Calculations with PBE in FLEUR MaX-R8.1 gave the Fermi velocity and density of states near the Fermi level of 10 crystals of space group R-3m. These values are collected in the table. Before these calculations, the structures had been relaxed with PBEsol. Unlike the other columns, the mean atomic mass is fixed by the formula. It was not calculated.

```
crystal  mean atomic mass (u)  mean Fermi velocity (×10⁵ m/s)  DOS within 0.2 eV of the Fermi level (states/eV per atom)
DyScTe2                115.66                           0.613                                                        4.3
Sc                      44.96                           2.086                                                        1.9
CrNi3                   57.02                           2.313                                                        1.6
Lu2Y                   146.28                           2.705                                                        1.5
NiW                    121.27                           4.272                                                        1.1
TiRh                    75.39                           4.363                                                        1.0
GdGa                   113.49                           4.725                                                        0.8
CrMoC2                  42.99                           3.765                                                        0.5
W3Mo                   161.87                           7.750                                                        0.5
ZrVC2                   41.55                           4.045                                                        0.4
```

The Fermi velocity tends to fall as the density of states near the Fermi level rises. It is mostly lower where the density of states near the Fermi level is higher. Check GdGa and ZrVC2 for yourself. GdGa has the higher density of states near the Fermi level (0.8 states/eV per atom, against 0.4 states/eV per atom for ZrVC2), yet its Fermi velocity (4.725 ×10⁵ m/s) is higher than that of ZrVC2 (4.045 ×10⁵ m/s). DyScTe2 has the highest density of states near the Fermi level in the table, at 4.3 states/eV per atom. ZrVC2 has the lowest, at 0.4 states/eV per atom.